For 9 point defects in crystals that contain oxygen, we calculated the change in volume per atom and distance to the site's neighbours with PET-OMat-S, using UPET. The results are collected in the following table.

| crystal | crystal structure | defect | change in volume (%) | mean distance to neighbours (Å) |
|---|---|---|---|---|
| Na2H6SeSO10 | P1 | Hg-doped, cell of 40 atoms | 0.4 | 2.511 |
| SnO2 | rutile | 12.5% Na | 3.0 | 2.270 |
| Al2RuBiO6 | R3 | 12.5% Mn | 2.7 | 2.166 |
| Sb2O5 | C2/c | Ti-doped, cell of 28 atoms | -0.2 | 2.021 |
| ZnO | P4_2/mnm | 12.5% Cu | -0.4 | 2.003 |
| LuBi2ClO4 | P4/mmm | 25% Ti | -3.0 | 1.939 |
| BaRu2O6 | P-31m | Co-doped, cell of 27 atoms | -1.9 | 1.899 |
| Th2SiGeO8 | I-4m2 | Al-doped, cell of 48 atoms | 0.0 | 1.786 |
| Hf2GeO6 | C222 | B-doped, cell of 36 atoms | -5.6 | 1.472 |

The largest distance to the site's neighbours in the table belongs to Hg-doped Na2H6SeSO10, with 2.511 Å, and the smallest to B-doped Hf2GeO6, with 1.472 Å. Crystals with a larger change in volume per atom mostly have a larger distance to the site's neighbours as well. An exception: Al-doped Th2SiGeO8 has a change in volume per atom of 0.0 % and ZnO with 12.5% Cu one of -0.4 %, so the change in volume per atom of Al-doped Th2SiGeO8 is larger. Even so, the distance to the site's neighbours of Al-doped Th2SiGeO8 (1.786 Å) is smaller than that of ZnO with 12.5% Cu (2.003 Å).